Calculated density and volume per atom of crystals that contain molybdenum

The table lists the density and volume per atom of 7 crystals that contain molybdenum, calculated with PBEsol+D4 in VASP. Mean atomic masses were determined from the formulae and are not outputs of the calculations.

```
crystal  structure  mean atomic mass (u)  density (g/cm³)  volume per atom (Å³)
MoTe2     P6_3/mmc                 117.0            8.303                  23.4
MoSe2     P6_3/mmc                  84.6            7.342                  19.1
MoS2           R3m                  53.4            5.312                  16.7
MoS2          R-3m                  53.4            5.426                  16.3
MoS2      P6_3/mmc                  53.4            5.274                  16.8
MoSi2       P6_222                  50.7            6.462                  13.0
MoSi2       I4/mmm                  50.7            6.442                  13.1
```

The volume per atom and the mean atomic mass tend to rise together, with a larger volume per atom usually accompanied by a higher mean atomic mass.